# Calculated Fermi velocities of crystals of space group P4/mmm

Calculations with r2SCAN, carried out in Quantum ESPRESSO 7.5, provided the Fermi velocities of the 9 crystals of space group P4/mmm given in the table. The geometries were not relaxed in these calculations but had been optimized earlier with PBE. The column for the mean atomic mass contains no calculated results, since this quantity is determined by the formula.

```
crystal  mean Fermi velocity (×10⁵ m/s)  mean atomic mass (u)
Hf3Mn                               3.0                 147.6
CuPt                                4.4                 129.3
Fe2CoPd                             5.3                  69.3
Mn2CoPd                             5.0                  68.8
FeNi                                5.3                  57.3
TiPdSi2                             4.7                  52.6
MnAl                                4.5                  41.0
ZnCuO2                              4.5                  40.2
VAl                                 3.9                  39.0
```

No clear relation between the Fermi velocity and the mean atomic mass is apparent in this table.